## Crystals of two elements, calculated effective hole mass and shear modulus

The effective hole mass and shear modulus given here for 10 crystals of two elements come from rVV10 calculations in the unnamed plane-wave code.

\begin{tabular}{lrrr}
\hline
crystal & structure & hole mass (mₑ) & shear modulus (GPa) \\
\hline
Te2C & Pa-3 & 0.594 & 3.3 \\
CO2 & Cmce & 2.768 & 4.8 \\
HgI2 & P4\_2/nmc & 0.358 & 5.2 \\
MgCl2 & CdI2 type & 1.139 & 13.2 \\
C5Br4 & P2\_1/c & 1.541 & 4.6 \\
Ga2S5 & C2/m & 0.973 & 14.7 \\
Ga2Se5 & C2/m & 0.768 & 14.2 \\
Al2Se5 & C2/m & 0.816 & 13.7 \\
MgO & rock salt & 0.855 & 118.7 \\
CS2 & Pa-3 & 1.515 & 3.3 \\
\hline
\end{tabular}

In this table, the shear modulus does not follow the effective hole mass in any clear way.